The ionisation energy and electron affinity shown here for 16 films with (110) faces come from LDA calculations run in VASP. All geometries were relaxed with PBEsol first, and the values here were calculated on those.

```
crystal           crystal structure                     film  ionisation energy (eV)  electron affinity (eV)
GeSnO4(110)                  I4_1md                    6.9 Å                   8.356                    6.56
SiGeO4(110)                  I4_1md                    6.5 Å                   8.821                    5.93
PtSnS4(110)                    Imma                    5.1 Å                   5.835                    5.53
In3As2P(110)                      –   13 Å, P at the surface                   5.150                    4.66
InAs(110)                         –  13 Å, As at the surface                   5.034                    4.56
SiS2(110)                     I-42d                   13.6 Å                   6.893                    4.54
HfGeTe4(110)                 Cmc2_1                   11.5 Å                   4.973                    4.44
AlGaO3(110)                    C2/m                   11.6 Å                   6.240                    4.31
Mg5Zn5Te6S4(110)                  –   11 Å, S at the surface                   5.645                    4.23
CuCl(110)               zinc blende                   11.2 Å                   5.664                    4.12
SnPb4Se5(110)                I4/mmm                   12.1 Å                   4.448                    3.86
TiC(110)                zinc blende                    8.3 Å                   3.691                    3.67
GeSn(110)               zinc blende          4.3 Å, H-capped                   5.035                    3.64
Sc2InN3(110)                 I4/mmm                    9.1 Å                   4.391                    3.29
SrSe(110)                 rock salt                   11.0 Å                   4.235                    2.72
Cs3I2Br(110)                 P4/mmm                   12.5 Å                   5.262                    1.78
```

GeSnO4(110) comes out on top for electron affinity with 6.56 eV, while Cs3I2Br(110) sits at the bottom with 1.78 eV. On the whole, a larger electron affinity goes along with a higher ionisation energy in this table.

Compare InAs(110) with CuCl(110). Although the electron affinity of InAs(110) is larger (4.56 eV against 4.12 eV), its ionisation energy is lower, at 5.034 eV against 5.664 eV. The mean electron affinity is 5.60 eV across the 3 crystals that contain oxygen, compared with 3.93 eV across the others.